### Results for arsenic-doped crystals: maximum gap near the Fermi level, distance to the site's neighbours and change in volume per atom

This table holds maximum gap near the Fermi level, distance to the site's neighbours and change in volume per atom of 16 arsenic-doped crystals, each computed with r2SCAN using the unnamed plane-wave code.

```json
[
  {"crystal": "Li2O", "crystal structure": "Pnma", "defect": "As-doped, cell of 48 atoms", "max. gap near the Fermi level (eV)": 3.906, "mean distance to neighbours (Å)": 2.3902, "change in volume (%)": 9.537},
  {"crystal": "AgBC4N4", "crystal structure": "P-43m", "defect": "As-doped, cell of 40 atoms", "max. gap near the Fermi level (eV)": 3.781, "mean distance to neighbours (Å)": 1.6462, "change in volume (%)": 3.022},
  {"crystal": "BeO", "crystal structure": "P4_2/mnm", "defect": "As-doped, cell of 32 atoms", "max. gap near the Fermi level (eV)": 3.458, "mean distance to neighbours (Å)": 2.0508, "change in volume (%)": 7.994},
  {"crystal": "SiO2", "crystal structure": "P6_322", "defect": "As-doped, cell of 36 atoms", "max. gap near the Fermi level (eV)": 2.817, "mean distance to neighbours (Å)": 2.2657, "change in volume (%)": 1.668},
  {"crystal": "ZnAlNO", "crystal structure": "Pca2_1", "defect": "As-doped, cell of 32 atoms", "max. gap near the Fermi level (eV)": 1.918, "mean distance to neighbours (Å)": 2.2906, "change in volume (%)": 5.161},
  {"crystal": "Ga5InP6", "crystal structure": "Cm", "defect": "As-doped, cell of 24 atoms", "max. gap near the Fermi level (eV)": 1.627, "mean distance to neighbours (Å)": 2.4684, "change in volume (%)": 0.935},
  {"crystal": "Mg2Zn3S5", "crystal structure": "R3m", "defect": "As-doped, cell of 30 atoms", "max. gap near the Fermi level (eV)": 1.448, "mean distance to neighbours (Å)": 2.5184, "change in volume (%)": 1.280},
  {"crystal": "Pt2Bi2O7", "crystal structure": "Fd-3m", "defect": "As-doped, cell of 44 atoms", "max. gap near the Fermi level (eV)": 0.910, "mean distance to neighbours (Å)": 2.4867, "change in volume (%)": -0.307},
  {"crystal": "Zn3Hg2S5", "crystal structure": "R3m", "defect": "As-doped, cell of 30 atoms", "max. gap near the Fermi level (eV)": 0.716, "mean distance to neighbours (Å)": 2.4105, "change in volume (%)": 0.610},
  {"crystal": "CdCu2GeS4", "crystal structure": "Pmn2_1", "defect": "As-doped, cell of 32 atoms", "max. gap near the Fermi level (eV)": 0.683, "mean distance to neighbours (Å)": 2.4027, "change in volume (%)": 0.958},
  {"crystal": "CdAg2SiS4", "crystal structure": "Pmn2_1", "defect": "As-doped, cell of 32 atoms", "max. gap near the Fermi level (eV)": 0.590, "mean distance to neighbours (Å)": 2.3135, "change in volume (%)": 0.598},
  {"crystal": "Sr3SiO", "crystal structure": "Pnma", "defect": "As-doped, cell of 40 atoms", "max. gap near the Fermi level (eV)": 0.534, "mean distance to neighbours (Å)": 3.3979, "change in volume (%)": -0.452},
  {"crystal": "Pb4TeSeS2", "crystal structure": "R3m", "defect": "As-doped, cell of 32 atoms", "max. gap near the Fermi level (eV)": 0.496, "mean distance to neighbours (Å)": 2.9939, "change in volume (%)": -0.920},
  {"crystal": "Ga4CdSb4Se", "crystal structure": "R3m", "defect": "As-doped, cell of 40 atoms", "max. gap near the Fermi level (eV)": 0.450, "mean distance to neighbours (Å)": 2.5298, "change in volume (%)": -0.240},
  {"crystal": "CuAg2PSe4", "crystal structure": "I-4", "defect": "As-doped, cell of 40 atoms", "max. gap near the Fermi level (eV)": 0.422, "mean distance to neighbours (Å)": 2.3864, "change in volume (%)": 0.878},
  {"crystal": "BiSeO", "crystal structure": "I4/mmm", "defect": "As-doped, cell of 30 atoms", "max. gap near the Fermi level (eV)": 0.321, "mean distance to neighbours (Å)": 2.3190, "change in volume (%)": 0.158}
]
```

Of all entries, As-doped Li2O has the largest change in volume per atom at 9.537 %, while As-doped Pb4TeSeS2 has the smallest at -0.920 %. In most cases a larger change in volume per atom comes with a larger maximum gap near the Fermi level. The comparison between As-doped CuAg2PSe4 and As-doped Pt2Bi2O7 breaks the pattern. The change in volume per atom is 0.878 % for As-doped CuAg2PSe4 and -0.307 % for As-doped Pt2Bi2O7, but the maximum gap near the Fermi level of As-doped CuAg2PSe4, 0.422 eV, is smaller than the 0.910 eV found for As-doped Pt2Bi2O7.